Table of effective electron mass, density and mean nearest-neighbour distance for crystals that contain vanadium

This report covers 6 crystals that contain vanadium. Their effective electron mass, density and mean nearest-neighbour distance were obtained from PBEsol calculations carried out with VASP. The mean atomic mass in the table is not a result of the calculations but follows directly from the formula.

| crystal | structure | electron mass (mₑ) | density (g/cm³) | mean atomic mass (u) | mean nearest-neighbour distance (Å) |
|---|---|---|---|---|---|
| MgV2ZnO6 | Amm2 | 1.8 | 3.4 | 29 | 1.82 |
| V2Zn2O7 | C2/m | 1.3 | 4.3 | 31 | 1.77 |
| V2O5 | C2/m | 1.9 | 3.4 | 26 | 1.70 |
| Ba3VMnO8 | R3m | 1.9 | 5.3 | 50 | 1.92 |
| BiVO4 | I4_1/amd | 1.2 | 6.3 | 54 | 1.83 |
| YV2AlO8 | I-4 | 3.1 | 4.6 | 29 | 1.80 |

Ba3VMnO8 has the largest mean nearest-neighbour distance in the table, at 1.92 Å, and V2O5 has the smallest mean nearest-neighbour distance, at 1.70 Å. The mean atomic mass and the mean nearest-neighbour distance broadly move together here. Where the mean atomic mass is higher, the mean nearest-neighbour distance is mostly larger too. Compare V2Zn2O7 with MgV2ZnO6. Although V2Zn2O7 has a higher mean atomic mass (31 u versus 29 u), its mean nearest-neighbour distance is smaller (1.77 Å versus 1.82 Å).